# A comparison of density, mean nearest-neighbour distance and formation energy across crystals that contain selenium

Here we consider 8 crystals that contain selenium and report their density, mean nearest-neighbour distance and formation energy, which were calculated at the N12 level with VASP 6.6.1. The column for mean atomic mass is derived from the chemical formula rather than from the calculations.

| crystal | structure | density (g/cm³) | mean nearest-neighbour distance (Å) | mean atomic mass (u) | formation energy (eV/atom) |
|---|---|---|---|---|---|
| Bi2SeO2 | I4/mmm | 9.60 | 2.5020 | 105.8 | -1.011 |
| BaPdSe3 | P6_3/mmc | 6.36 | 2.6925 | 96.1 | -0.819 |
| Ga4CdSb4Se | R3m | 5.56 | 2.6085 | 95.7 | -0.215 |
| InCuSe2 | P-4m2 | 5.74 | 2.4660 | 84.1 | -0.380 |
| InCuSe2 | P3m1 | 5.72 | 2.4722 | 84.1 | -0.319 |
| InCuSeS | I2_12_12_1 | 5.35 | 2.3769 | 72.3 | -0.404 |
| LiGa2AgSe4 | I-4 | 4.96 | 2.4555 | 71.3 | -0.632 |
| Sb2SeO2 | I4/mmm | 7.20 | 2.4143 | 70.9 | -0.893 |

The mean nearest-neighbour distance ranges from 2.3769 Å for InCuSeS to 2.6925 Å for BaPdSe3. In most cases, a crystal with a higher mean atomic mass than another also has a larger mean nearest-neighbour distance. Not every pair follows this pattern. Although Bi2SeO2 has a higher mean atomic mass than BaPdSe3, 105.8 u versus 96.1 u, its mean nearest-neighbour distance of 2.5020 Å is smaller than that of BaPdSe3, which is 2.6925 Å.

Whether all of these crystals can be prepared is not something these calculations can show, and a number of them exist only on paper.